The 10 crystals of space group I-42d that contain oxygen in the table below were treated with HSE06@PBE in GPAW, and their calculated minimum direct gaps are listed. The crystal structures used in these calculations had previously been relaxed with PBE. It should be borne in mind that the mean atomic mass is determined by the formula and not by the calculations.

| crystal | mean atomic mass (u) | minimum direct gap (eV) |
|---|---|---|
| SnO2 | 50.24 | 3.8 |
| Cd2SiO4 | 45.27 | 3.1 |
| AgBO2 | 37.67 | 3.2 |
| Zn2SiO4 | 31.83 | 4.5 |
| MgZnO2 | 30.42 | 3.7 |
| ZnBeO2 | 26.60 | 4.4 |
| RbPH2O4 | 22.81 | 7.1 |
| Mg2SiO4 | 20.10 | 6.0 |
| SiO2 | 20.03 | 7.5 |
| LiBO2 | 12.44 | 9.2 |

A larger minimum direct gap is, on the whole, accompanied by a lower mean atomic mass. This tendency is not without exceptions. SnO2 has a larger minimum direct gap than AgBO2 (3.8 eV against 3.2 eV), yet its mean atomic mass is higher (50.24 u against 37.67 u). Values of the minimum direct gap range from 3.1 eV for Cd2SiO4 to 9.2 eV for LiBO2.